Calculated ionisation energy, minimum direct gap and electron affinity for films with (10-10) faces

The table below lists the ionisation energy, minimum direct gap and electron affinity of 9 films with (10-10) faces, calculated with LDA in VASP.

| crystal | crystal structure | film | ionisation energy (eV) | minimum direct gap (eV) | electron affinity (eV) |
|---|---|---|---|---|---|
| GeSn(10-10) | wurtzite | 7.4 Å, H-capped | 4.608 | 0.8 | 3.8 |
| InSb(10-10) | wurtzite | 7.9 Å | 4.753 | 0.7 | 4.1 |
| GaAs(10-10) | – | 10 Å, As at the surface | 5.092 | 1.0 | 4.1 |
| Cd3TeSe2(10-10) | – | 11 Å, Te at the surface | 5.190 | 0.7 | 4.5 |
| GaP(10-10) | wurtzite | 6.6 Å | 5.442 | 1.5 | 4.1 |
| MgTe(10-10) | NiAs type | 11.0 Å | 5.840 | 1.6 | 4.5 |
| AlN(10-10) | wurtzite | 8.0 Å | 5.896 | 2.7 | 3.3 |
| Al2GaInO6(10-10) | P-3m1 | 8.2 Å | 6.285 | 1.8 | 4.6 |
| SiO2(10-10) | R32 | 4.6 Å | 7.412 | 3.6 | 3.9 |

Crystals with a larger minimum direct gap mostly have a higher ionisation energy as well. It does not hold for GeSn(10-10) and Cd3TeSe2(10-10). Here the crystal with the larger minimum direct gap, GeSn(10-10) (0.8 eV against 0.7 eV), is also the one whose ionisation energy is lower (4.608 eV against 5.190 eV).